# Films that contain palladium compared by density of states near the Fermi level and work function

Below you will find 16 films that contain palladium, each with its density of states near the Fermi level and work function. These numbers were calculated, not measured: the method is PBEsol, and the program is VASP.

```
crystal             crystal structure                     film  DOS within 0.2 eV of the Fermi level (states/eV per atom)  work function (eV)
Ga2Pd4BiSb(100)                     –   7 Å, Bi at the surface                                                       0.42                4.38
PdSi(010)                        Pnma                   13.8 Å                                                       0.34                4.73
Fe3CoNiPd(010)                     Cm                    7.2 Å                                                       1.00                4.69
PdSe(11-20)                 NiAs type                    5.7 Å                                                       0.52                4.98
LuPd3(111)                 Cu3Au type                    4.6 Å                                                       0.65                4.43
HfTi3Pd2(101)                       –  12 Å, Hf at the surface                                                       0.89                3.34
PdBi(11-20)                 NiAs type                    6.4 Å                                                       0.75                4.44
Ba2CoPdAs2(11-20)                   –   9 Å, Co at the surface                                                       0.89                3.14
Pd7Se2(010)                    P2_1/c                    8.0 Å                                                       0.68                5.00
InNi2Pd2SnSb2(100)                  –   7 Å, Sn at the surface                                                       0.47                4.46
NiPdSiGe(100)                  Pmn2_1                    6.9 Å                                                       0.41                4.64
FeCo3Pd2(11-20)                     –   8 Å, Fe at the surface                                                       1.09                4.15
Pd2Pt3(100)                      C2/m                    4.0 Å                                                       1.53                5.25
V4Pd5(001)                          –   7 Å, Pd at the surface                                                       1.11                4.51
Hf3NiPd3Si2(001)                    –  11 Å, Ni at the surface                                                       0.69                3.76
PdAs2(001)                          –   9 Å, As at the surface                                                       0.45                4.91
```

The density of states near the Fermi level does not follow the work function in any clear way for these crystals. PdSi(010) and Fe3CoNiPd(010) are close in work function, 4.73 eV against 4.69 eV, yet they differ clearly in density of states near the Fermi level, 0.34 states/eV per atom against 1.00 states/eV per atom.